The table below lists the maximum shift of a host atom and maximum gap near the Fermi level of 11 oxygen interstitials, all calculated with PBE in the unnamed code.

| crystal | crystal structure | defect | max. shift of a host atom (Å) | max. gap near the Fermi level (eV) |
|---|---|---|---|---|
| TeSe | C2 | O interstitial, cell of 37 atoms | 0.335 | 0.442 |
| MnO | R-3m | O interstitial, +4.5% biaxial strain in the (0001) plane, cell of 33 atoms | 0.725 | 0.497 |
| WMoO6 | P4mm | O interstitial, cell of 33 atoms | 0.218 | 0.533 |
| Li2PdO2 | Immm | O interstitial, cell of 46 atoms | 0.357 | 0.706 |
| CuAg3I4 | P-43m | O interstitial, cell of 33 atoms | 0.744 | 0.909 |
| Ti3Se2O4 | C2 | O interstitial, cell of 28 atoms | 4.239 | 1.085 |
| CsTlSnF6 | P3m1 | O interstitial, cell of 28 atoms | 1.304 | 1.720 |
| SnSiO4 | Cmmm | O interstitial, cell of 25 atoms | 0.712 | 1.998 |
| Be4Se3S | P-43m | O interstitial, cell of 65 atoms | 0.673 | 2.303 |
| ZrTi3O8 | Cm | O interstitial, cell of 49 atoms | 0.718 | 2.354 |
| TaAlN2O | Cc | O interstitial, cell of 41 atoms | 0.347 | 2.907 |

There is no clear trend linking the maximum shift of a host atom to the maximum gap near the Fermi level in this set.